# Values of defect formation energy, outward shift of the neighbours and maximum shift of a host atom across zirconium vacancies

For this entry we calculated the defect formation energy, outward shift of the neighbours and maximum shift of a host atom of 9 zirconium vacancies, using PET-OMat-S as implemented in UPET.

```
crystal	crystal structure	defect	defect formation energy (eV)	mean outward shift of neighbours (Å)	max. shift of a host atom (Å)
Zr3Au	Pm-3n	Zr vacancy, cell of 31 atoms	2.1	-0.036	0.22
ZrHf9	P-6m2	Zr vacancy, cell of 39 atoms	2.2	-0.024	0.11
ZrNb2CN2	I4/mmm	Zr vacancy, cell of 29 atoms	4.1	-0.015	0.10
ZrTa2C3	P-3m1	Zr vacancy, cell of 23 atoms	5.6	0.038	0.07
Zr4HfC2N3	Cm	Zr vacancy (site 3 of 4), cell of 29 atoms	4.4	0.103	0.12
Ba2ZrTiO6	Fm-3m	Zr vacancy, cell of 39 atoms	14.6	0.120	0.14
Zr2AlC	P6_3/mmc	Zr vacancy, cell of 31 atoms	4.9	0.143	0.15
Zr6AlSiC4	P-6m2	Zr vacancy (site 2 of 3), cell of 35 atoms	4.7	0.168	0.76
Zr3HfO8	I-42m	Zr vacancy (site 1 of 2), cell of 23 atoms	16.0	0.171	0.22
```

- There is a rough trend in the table: a higher defect formation energy mostly comes with a larger outward shift of the neighbours.
- Take the Zr vacancy in ZrTa2C3 (defect formation energy 5.6 eV, outward shift of the neighbours 0.038 Å) and the Zr vacancy in Zr6AlSiC4 (defect formation energy 4.7 eV, outward shift of the neighbours 0.168 Å). The first has the higher defect formation energy, but its outward shift of the neighbours is smaller, which goes against the trend.
- Of all the entries, the Zr vacancy in Zr3HfO8 has the largest outward shift of the neighbours, at 0.171 Å, and the Zr vacancy in Zr3Au has the smallest, at −0.036 Å.

The defects are neutral, and their energies are for atoms exchanged with the pure elements.